Computed elastic constant C11 and volume per atom for crystals that contain oxygen

All values in the table were calculated with PBEsol in VASP and give the elastic constant C11 and volume per atom of 7 crystals that contain oxygen.

| crystal | structure | C11 (GPa) | volume per atom (Å³) |
|---|---|---|---|
| Ni3O4 | Fd-3m | 290 | 9.185 |
| GaHgO2 | P6_3/mmc | 224 | 13.066 |
| PaBaO3 | cubic perovskite | 224 | 17.507 |
| Y2Sc2O | P4/mmm | 108 | 20.821 |
| Au2O | Pn-3m | 123 | 17.159 |
| Cd2SiGeO6 | R3 | 333 | 10.909 |
| MgSiO3 | R-3c | 256 | 10.438 |

As a tendency, a smaller volume per atom is found together with a higher elastic constant C11. Against this tendency, PaBaO3 has a higher elastic constant C11 than Au2O (224 GPa and 123 GPa) and still a larger volume per atom (17.507 Å³ and 17.159 Å³). Among these crystals, Y2Sc2O has the largest volume per atom, at 20.821 Å³, and Ni3O4 the smallest volume per atom, at 9.185 Å³.